Here we turn to 9 single layers. Their density of states near the Fermi level, net spin moment per atom and band gap, as listed in the table, come from calculations with r2SCAN+rVV10 performed in VASP. Relaxation of the crystal structures had been carried out with PBE+D3(BJ) before the present calculations.

\begin{tabular}{lrrr}
\hline
crystal & DOS within 0.2 eV of the Fermi level (states/eV per atom) & net moment per atom (μB) & band gap (eV) \\
\hline
VSn2S6 & 0.1 & 0.11 & 0.0 \\
HfVS4 & 0.3 & 0.17 & 0.0 \\
VSnSeS3 & 0.4 & 0.17 & 0.0 \\
VSnSe4 & 0.4 & 0.18 & 0.0 \\
HfVSe4 & 0.3 & 0.20 & 0.0 \\
VPBr & 0.6 & 0.22 & 0.0 \\
VTe2 & 0.5 & 0.46 & 0.0 \\
Ni3CuI8 & 0.4 & 0.53 & 0.0 \\
Ca2FeClO3 & 0.1 & 0.67 & 0.0 \\
\hline
\end{tabular}

The density of states near the Fermi level gives little indication of the net spin moment per atom here. Within this set, Ca2FeClO3 shows the largest net spin moment per atom and VSn2S6 the smallest.